For 15 crystals that contain tin we calculated the shear modulus and formation energy with SevenNet-0, using SevenNet 0.13.0, and the results are collected in the following table.

| crystal | shear modulus (GPa) | formation energy (eV/atom) |
|---|---|---|
| CaTa2SnO7 (Imma) | 79.9 | -2.67 |
| CaTa4Sn3O14 (R-3m) | 75.6 | -2.46 |
| TiSi2SnO8 (Immm) | 127.7 | -2.41 |
| TiSiSn2O8 (Cmm2) | 102.0 | -2.20 |
| GaHgSn2O6 (R3) | 41.9 | -1.32 |
| In2Sn2IBrO6 (Fmmm) | 37.3 | -0.91 |
| Mg3Si2Ge2SnN8 (P1) | 64.9 | -0.66 |
| SnPb6Se7 (R-3) | 18.1 | -0.55 |
| Ni3SnPbS2 (R-3m) | 20.8 | -0.36 |
| Co3Pd4Sn4 (P3m1) | 19.1 | -0.24 |
| V10Si3Sn3 (P-62m) | 48.3 | -0.17 |
| Sr2Mn2ZnSn3 (I4mm) | 15.0 | -0.13 |
| MnRuSn4 (I422) | 13.6 | -0.12 |
| GeSnN2 (P2_1/c) | 16.1 | 0.07 |
| Si4Ge2SnC3 (R3m) | 42.7 | 0.33 |

The shear modulus spans from 13.6 GPa for MnRuSn4 to 127.7 GPa for TiSi2SnO8. As a rule of thumb for this table, the shear modulus is lower in crystals whose formation energy is higher.

Si4Ge2SnC3 and SnPb6Se7 go against this. Although Si4Ge2SnC3 has the higher formation energy of the two, 0.33 eV/atom against -0.55 eV/atom, its shear modulus is higher, 42.7 GPa against 18.1 GPa. V10Si3Sn3 and In2Sn2IBrO6 are another exception: V10Si3Sn3 has the higher formation energy (-0.17 eV/atom against -0.91 eV/atom), yet its shear modulus is higher, at 48.3 GPa compared with 37.3 GPa. Averaged over the 6 crystals that contain oxygen, the shear modulus is 77.4 GPa. For the rest it is 28.7 GPa.